For 13 crystals that contain nitrogen, the formation energy and volume per atom were calculated with Quantum ESPRESSO at the PBEsol level and are given in the table.

```
crystal,structure,formation energy (eV/atom),volume per atom (Å³)
Hf2N2O,Cmc2_1,-2.0973,19.98
Zr3HfN4,P-6m2,-1.9272,11.68
Y2ScN3,Immm,-1.9014,13.28
YSc2Al2N5,I4mm,-1.5428,11.01
ZrHf2Si3N8,P1,-1.2862,11.58
Zr2HfSi3N8,P1,-1.2694,11.62
ZrTaN,P31m,-1.2438,14.19
ZrHfCr4N6,P3m1,-0.9672,9.54
Nb2VCN2,C2,-0.9619,10.14
Al3P2N,Pm,-0.6892,16.39
YGa5N6,P2/m,-0.3962,10.28
GaIn2BN4,Pm,-0.1928,11.60
LiAgPbN2,P-4m2,0.5741,14.77
```

A clear trend of the volume per atom with the formation energy is not found for these crystals. With 19.98 Å³, Hf2N2O has the largest volume per atom in the table, while ZrHfCr4N6 has the smallest, 9.54 Å³.